**The electron affinity, band gap, ionisation energy and surface energy of films that contain magnesium**

This table covers 13 films that contain magnesium. Their electron affinity, band gap, ionisation energy and surface energy were obtained from calculations with PBE in VASP 6.6.1.

| crystal | crystal structure | film | electron affinity (eV) | band gap (eV) | ionisation energy (eV) | surface energy (J/m²) |
|---|---|---|---|---|---|---|
| MgTiCu2O4(010) | C2/m | 7.6 Å | 4.111 | 0.6 | 4.7 | 0.9 |
| Mg4CdSe5(11-20) | R3m | 4.3 Å | 3.491 | 2.8 | 6.3 | 0.3 |
| MgZn2O3(010) | Imm2 | 19.6 Å | 4.644 | 1.5 | 6.1 | 0.9 |
| Mg3CdO4(010) | Cm | 5.1 Å | 3.518 | 1.9 | 5.4 | 1.1 |
| MgZn3O4(11-20) | R-3m | 6.1 Å | 4.607 | 0.5 | 5.1 | 1.5 |
| MgZrO3(11-20) | R3c | 10.7 Å | 2.825 | 3.7 | 6.6 | 1.4 |
| MgSiO3(100) | C2/m | 5.2 Å | 3.562 | 2.8 | 6.4 | 0.9 |
| MgZn2CdTe4(010) | Cm | 6.7 Å | 3.579 | 1.8 | 5.4 | 0.3 |
| MgSiSb2(010) | Pna2_1 | 13.5 Å | 4.076 | 0.8 | 4.9 | 0.4 |
| MgHgS2(11-20) | R3m | 8.3 Å | 4.409 | 1.7 | 6.1 | 0.3 |
| MgNiO2(10-10) | R-3m | 3.5 Å | 4.313 | 0.6 | 4.9 | 1.5 |
| MgS(001) | rock salt | 13.1 Å | 2.810 | 2.7 | 5.5 | 0.4 |
| Mg2ZnCdO4(010) | Amm2 | 16.0 Å | 4.630 | 1.0 | 5.6 | 0.9 |

Among the crystals listed, MgZrO3(11-20) has the highest ionisation energy, at 6.6 eV, and MgTiCu2O4(010) the lowest ionisation energy, at 4.7 eV. On the whole, the ionisation energy increases with the band gap, though the trend admits exceptions. Take Mg3CdO4(010) and MgZn2O3(010). The band gap of Mg3CdO4(010) is larger, 1.9 eV against 1.5 eV, but its ionisation energy, 5.4 eV, is lower than that of MgZn2O3(010), 6.1 eV. Another counterexample is MgZn2CdTe4(010), whose band gap is larger than that of Mg2ZnCdO4(010) (1.8 eV against 1.0 eV), while its ionisation energy, at 5.4 eV, is lower than the 5.6 eV of Mg2ZnCdO4(010).